## Calculated volume per atom, transverse speed of sound and Poisson's ratio of crystals of space group Immm

For 20 crystals of space group Immm, the volume per atom, transverse speed of sound and Poisson's ratio were calculated with PET-OMAD-S using UPET 0.3.1. The results are given below.

\begin{tabular}{lrrr}
\hline
crystal & volume per atom (Å³) & transverse speed of sound (km/s) & Poisson's ratio \\
\hline
ScTi2N3 & 9.8 & 5.79 & 0.1939 \\
Ti2VC3 & 9.5 & 5.42 & 0.2366 \\
ZrTi2C3 & 10.9 & 5.13 & 0.2444 \\
HfVB4 & 8.8 & 5.08 & 0.1448 \\
NbMoB4 & 8.9 & 4.95 & 0.2321 \\
Zr3CN2 & 12.1 & 4.49 & 0.2415 \\
ScHf2N3 & 11.3 & 3.93 & 0.2097 \\
Hf2TiC3 & 11.5 & 3.89 & 0.2180 \\
La3Ge2N3O4 & 12.6 & 3.89 & 0.2772 \\
VPd2 & 13.8 & 2.90 & 0.3165 \\
VPt2 & 14.2 & 2.60 & 0.3063 \\
Ta2SiGe & 15.9 & 2.29 & 0.3413 \\
Ca2CdPd2 & 22.0 & 2.04 & 0.3264 \\
KC & 25.5 & 2.00 & 0.3445 \\
Sn3SbAs2 & 24.9 & 1.95 & 0.3095 \\
MgPb2TeSe2 & 27.3 & 1.88 & 0.2735 \\
SnPb4S5 & 25.3 & 1.87 & 0.2947 \\
InTe & 29.0 & 1.75 & 0.3045 \\
Rb6Te2Se & 47.1 & 1.40 & 0.2915 \\
Rb6TeSe2 & 44.5 & 1.35 & 0.3084 \\
\hline
\end{tabular}

As a rule, though with exceptions, the crystals with a larger volume per atom have a lower transverse speed of sound. The tendency does not hold for ScTi2N3 and HfVB4. Although ScTi2N3 has the larger volume per atom, 9.8 Å³ compared with 8.8 Å³, its transverse speed of sound of 5.79 km/s is higher than the 5.08 km/s of HfVB4. The 4 crystals that contain titanium have a mean transverse speed of sound of 5.06 km/s, the others one of 2.77 km/s.